We calculated the lattice parameter c and mean nearest-neighbour distance of 10 crystals of space group P31m with AM05, running SIESTA, and the values are set out in the table below.

| crystal | c (Å) | mean nearest-neighbour distance (Å) |
|---|---|---|
| ZnCd5Te6 | 7.47 | 2.757 |
| Al5InSb6 | 7.25 | 2.690 |
| Hg3Pb3TeSe2S3 | 8.16 | 2.685 |
| Zn5CdTe6 | 7.18 | 2.672 |
| Mg3Zn3Te5Se | 7.21 | 2.620 |
| Cd3Hg3TeSe2S3 | 6.92 | 2.570 |
| Mg3Zn3TeSe5 | 6.78 | 2.503 |
| Zn6Te3Se2S | 6.80 | 2.464 |
| Zn3Hg3TeSe2S3 | 6.65 | 2.423 |
| ScAl2In3N6 | 5.45 | 1.991 |

Of all the crystals listed, ZnCd5Te6 had the largest mean nearest-neighbour distance and ScAl2In3N6 the smallest. Crystals with a larger lattice parameter c tended to have a larger mean nearest-neighbour distance as well. An exception was found in Hg3Pb3TeSe2S3 and ZnCd5Te6. Although the lattice parameter c was larger for Hg3Pb3TeSe2S3 (8.16 Å) than for ZnCd5Te6 (7.47 Å), the mean nearest-neighbour distance of Hg3Pb3TeSe2S3 was smaller: 2.685 Å against 2.757 Å.